## Band gaps of crystals that contain gallium

With HSE06 in VASP, the band gaps were calculated for 6 crystals that contain gallium. The table collects the results. Before these calculations, the crystal structures had been relaxed with r2SCAN. Of the listed quantities, only the mean atomic mass is not a calculated result, since the formula fixes it.

\begin{tabular}{lrrr}
\hline
crystal & structure & band gap (eV) & mean atomic mass (u) \\
\hline
GaIn4Sb4As & Cm & 0.25 & 109.1 \\
GaIn5As3P3 & Cm & 0.95 & 80.1 \\
AlGa5Sb2As4 & P1 & 1.18 & 76.6 \\
GaIn3N4 & Pm-3m & 0.00 & 58.8 \\
Y2Sc5GaN8 & C222 & 1.37 & 36.5 \\
Al2Ga3N5 & Imm2 & 3.77 & 33.3 \\
\hline
\end{tabular}

Of all entries, Al2Ga3N5 has the largest band gap (3.77 eV) and GaIn3N4 the smallest (0.00 eV). Crystals with a higher mean atomic mass mostly have a smaller band gap, though not every pair follows this.

One exception is GaIn5As3P3: its mean atomic mass is higher than that of GaIn3N4 (80.1 u against 58.8 u), yet its band gap is larger, at 0.95 eV against 0.00 eV. Averaged over the 3 crystals that contain indium, the band gap is 0.40 eV, against 2.11 eV for the rest.